Calculated formation energy and volume per atom for crystals that contain lead

The data cover 16 crystals that contain lead. For each one the table gives the formation energy and volume per atom. We calculated them with rSCAN, using VASP.

```json
[
  {"crystal": "NbPbNO2", "structure": "P4/mmm", "formation energy (eV/atom)": -1.65, "volume per atom (Å³)": 13.3},
  {"crystal": "BaHf2PbO6", "structure": "Amm2", "formation energy (eV/atom)": -3.31, "volume per atom (Å³)": 14.3},
  {"crystal": "ZrHfPb2Se6", "structure": "Cm", "formation energy (eV/atom)": -1.02, "volume per atom (Å³)": 32.0},
  {"crystal": "HgPtPb4", "structure": "I422", "formation energy (eV/atom)": -0.06, "volume per atom (Å³)": 26.2},
  {"crystal": "ZrTiPb2O6", "structure": "P4/mmm", "formation energy (eV/atom)": -2.64, "volume per atom (Å³)": 13.2},
  {"crystal": "HfPbO3", "structure": "cubic perovskite", "formation energy (eV/atom)": -2.84, "volume per atom (Å³)": 13.9},
  {"crystal": "CaPb2", "structure": "P6_3/mmc", "formation energy (eV/atom)": -0.37, "volume per atom (Å³)": 32.4},
  {"crystal": "Sc2SnPbO6", "structure": "R-3", "formation energy (eV/atom)": -2.63, "volume per atom (Å³)": 14.1},
  {"crystal": "PbSbNO2", "structure": "P4/mmm", "formation energy (eV/atom)": -0.69, "volume per atom (Å³)": 13.2},
  {"crystal": "Si4Sn5Pb7", "structure": "P3m1", "formation energy (eV/atom)": 0.32, "volume per atom (Å³)": 33.8},
  {"crystal": "SiSn2Pb5", "structure": "P3m1", "formation energy (eV/atom)": 0.26, "volume per atom (Å³)": 37.2},
  {"crystal": "Ti2SnPbO6", "structure": "R-3", "formation energy (eV/atom)": -2.34, "volume per atom (Å³)": 15.5},
  {"crystal": "MgPbP2", "structure": "I-42d", "formation energy (eV/atom)": -0.22, "volume per atom (Å³)": 26.4},
  {"crystal": "CaTi2PbO6", "structure": "P4/mmm", "formation energy (eV/atom)": -3.00, "volume per atom (Å³)": 11.8},
  {"crystal": "Sn3PbTe4", "structure": "Pm-3m", "formation energy (eV/atom)": -0.32, "volume per atom (Å³)": 33.0},
  {"crystal": "SiGe2Pb", "structure": "P-4m2", "formation energy (eV/atom)": 0.22, "volume per atom (Å³)": 26.2}
]
```

Sorting by formation energy roughly sorts by volume per atom too. Crystals with a higher formation energy mostly have a larger volume per atom. The trend does not hold for PbSbNO2 and BaHf2PbO6. Formation energy: −0.69 eV/atom for PbSbNO2, −3.31 eV/atom for BaHf2PbO6. Volume per atom: 13.2 Å³ for PbSbNO2, 14.3 Å³ for BaHf2PbO6. So PbSbNO2 has the higher formation energy, but its volume per atom is smaller. SiGe2Pb and CaPb2 also break the trend. Formation energy: 0.22 eV/atom for SiGe2Pb, −0.37 eV/atom for CaPb2. Volume per atom: 26.2 Å³ for SiGe2Pb, 32.4 Å³ for CaPb2. So SiGe2Pb has the higher formation energy but the smaller volume per atom. The largest volume per atom belongs to SiSn2Pb5 (37.2 Å³). The smallest volume per atom belongs to CaTi2PbO6 (11.8 Å³). Of the crystals listed, 8 contain oxygen. On average their volume per atom is 13.7 Å³. The other crystals average 30.9 Å³.